Density of states near the Fermi level and maximum atomic spin moment for a set of crystals of space group R-3c

VASP calculations with revTPSS gave the density of states near the Fermi level and maximum atomic spin moment of the 6 crystals of space group R-3c in the table. All crystal structures had been relaxed with PBEsol before these calculations.

| crystal | DOS within 0.2 eV of the Fermi level (states/eV per atom) | max. spin moment of an atom (μB) |
|---|---|---|
| FeCO3 | 0.81 | 3.600 |
| Mn2Te3 | 0.64 | 2.895 |
| Mn2Se3 | 0.60 | 2.858 |
| Fe2O3 | 0.54 | 0.938 |
| Mn2S3 | 0.49 | 2.292 |
| FeSe3C | 0.38 | 1.543 |

A larger maximum atomic spin moment generally goes with a higher density of states near the Fermi level here, though not in every case. Not every pair fits. Although the maximum atomic spin moment of Mn2S3 is larger than that of Fe2O3 (2.292 μB, 0.938 μB), its density of states near the Fermi level, 0.49 states/eV per atom, is lower than the 0.54 states/eV per atom of Fe2O3. The maximum atomic spin moment increases at each step down the group: Mn2S3 2.292 μB, Mn2Se3 2.858 μB, Mn2Te3 2.895 μB. The maximum atomic spin moment ranges from 0.938 μB for Fe2O3 to 3.600 μB for FeCO3.